The table below lists the Young's modulus, band gap and elastic constant C11 of 12 crystals of two elements, calculated with BLYP in SIESTA.

```
crystal	structure	Young's modulus (GPa)	band gap (eV)	C11 (GPa)
ScF3	ReO3 type	97.8	6.00	249.7
AlN	wurtzite	309.2	4.21	365.7
AlNi	CsCl type	153.1	0.00	175.3
MgF2	fluorite	126.9	6.06	273.1
Si3N4	P6_3/m	311.3	4.17	390.9
WO3	P6/mmm	268.9	0.47	362.5
YF3	ReO3 type	82.8	7.31	209.9
TiN	rock salt	424.5	0.00	517.2
ZrN	rock salt	349.7	0.00	480.9
WO3	P4/nmm	206.3	0.44	317.7
SrF2	fluorite	83.9	6.64	118.5
VIr	P4/mmm	261.2	0.00	413.4
```

On average, the band gap comes to 6.50 eV for the 4 crystals that contain fluorine and to 1.16 eV for the remaining ones. A higher Young's modulus tends to come with a smaller band gap in this table. It does not hold for Si3N4 and AlNi. Here the crystal with the higher Young's modulus, Si3N4 (311.3 GPa against 153.1 GPa), is also the one whose band gap is larger (4.17 eV against 0.00 eV). Band gaps calculated with BLYP are usually smaller than measured ones.